Computed outward shift of the neighbours, maximum shift of a host atom and gap between filled and empty levels for point defects in crystals that contain sulfur

For each of 11 point defects in crystals that contain sulfur, the table shows the outward shift of the neighbours, maximum shift of a host atom and gap between filled and empty levels. These are calculated values (r2SCAN, VASP 6.6.1).

\begin{tabular}{lrrrrr}
\hline
crystal & crystal structure & defect & mean outward shift of neighbours (Å) & max. shift of a host atom (Å) & gap between filled and empty levels (eV) \\
\hline
ZrSnSe2S2 & P-4 & Sn vacancy (next to 4 S), cell of 23 atoms & -0.866 & 1.24 & 0.994 \\
Pb4Se3S & P4/mmm & Se-on-Pb antisite (next to 4 S and 2 Se), cell of 32 atoms & -0.045 & 0.42 & 0.000 \\
Pb2SeS & P4/mmm & S vacancy, cell of 31 atoms & -0.106 & 0.38 & 0.286 \\
Cd5Te4S & R3m & Cd vacancy (site 2 of 5), cell of 29 atoms & 0.112 & 0.31 & 0.000 \\
Sn2Pb3S5 & C2/m & Pb-on-S antisite (site 1 of 3), cell of 30 atoms & 0.085 & 0.27 & 0.000 \\
Mg5ZnS6 & C2/m & Mg-on-S antisite (next to 6 Mg), cell of 24 atoms & 0.204 & 0.24 & 0.000 \\
Zn3Cd3SeS5 & Cm & Zn-on-Cd antisite (next to 4 S), cell of 24 atoms & -0.147 & 0.17 & 1.551 \\
SnPb4S5 & Immm & S vacancy (site 3 of 3), cell of 29 atoms & -0.075 & 0.12 & 0.197 \\
MgAl2S4 & spinel & Al-on-Mg antisite, cell of 28 atoms & -0.112 & 0.12 & 0.000 \\
ZnCd3SeS3 & R3m & Se-on-S antisite, cell of 32 atoms & 0.087 & 0.10 & 1.503 \\
Cu2ZnSnS4 & I-42m & Zn-on-Cu antisite, cell of 32 atoms & 0.036 & 0.06 & 0.000 \\
\hline
\end{tabular}

In this set, the outward shift of the neighbours and the maximum shift of a host atom seem to vary independently of each other. The Sn vacancy in ZrSnSe2S2 has the largest maximum shift of a host atom in the table, at 1.24 Å. The Zn-on-Cu antisite in Cu2ZnSnS4 has the smallest maximum shift of a host atom, at 0.06 Å.